Computed maximum zone-centre phonon frequency without LO shift, band gap, density and volume per atom of crystals of space group Pnma

Computed values of the maximum zone-centre phonon frequency without LO shift, band gap, density and volume per atom are given for 16 crystals of space group Pnma. We used PBEsol within the unnamed code.

```
crystal  max. phonon at Γ, no LO shift (cm⁻¹)  band gap (eV)  density (g/cm³)  volume per atom (Å³)
TlHgTe                                     96           0.00             10.2                28.927
BaBr2                                     133           4.11              5.0                32.744
TlAgTe                                    142           0.46              9.1                26.824
ThSe2                                     200           0.39              8.7                24.681
LaInSe3                                   202           0.89              6.3                25.828
NiSn                                      221           0.00              9.1                16.224
AgSbSe                                    222           0.00              6.0                28.470
PtGe                                      252           0.00             13.7                16.176
TiSi                                      465           0.00              4.3                14.501
CoSi                                      466           0.00              6.4                11.270
LuCrO3                                    646           1.10              8.7                10.450
Ba2SnO4                                   694           2.88              5.8                18.568
La3NbO7                                   815           2.99              6.3                14.793
SnSeO4                                    883           2.67              4.7                15.483
YTa3O9                                    893           2.80              8.6                11.531
Cu2HIO                                   3484           0.55              5.2                17.161
```

A larger volume per atom usually goes with a lower maximum zone-centre phonon frequency without LO shift in this set. Compare Cu2HIO with CoSi. The volume per atom is larger for Cu2HIO (17.161 Å³ against 11.270 Å³). The maximum zone-centre phonon frequency without LO shift is higher for Cu2HIO (3484 cm⁻¹ against 466 cm⁻¹). AgSbSe and ThSe2 form one more exception. The larger volume per atom belongs to AgSbSe (28.470 Å³, compared with 24.681 Å³ for ThSe2). The maximum zone-centre phonon frequency without LO shift of AgSbSe, at 222 cm⁻¹, is higher than the 200 cm⁻¹ found for ThSe2. Cu2HIO has the highest maximum zone-centre phonon frequency without LO shift in the table, at 3484 cm⁻¹. TlHgTe has the lowest, at 96 cm⁻¹. Measured band gaps are usually larger than those from PBEsol.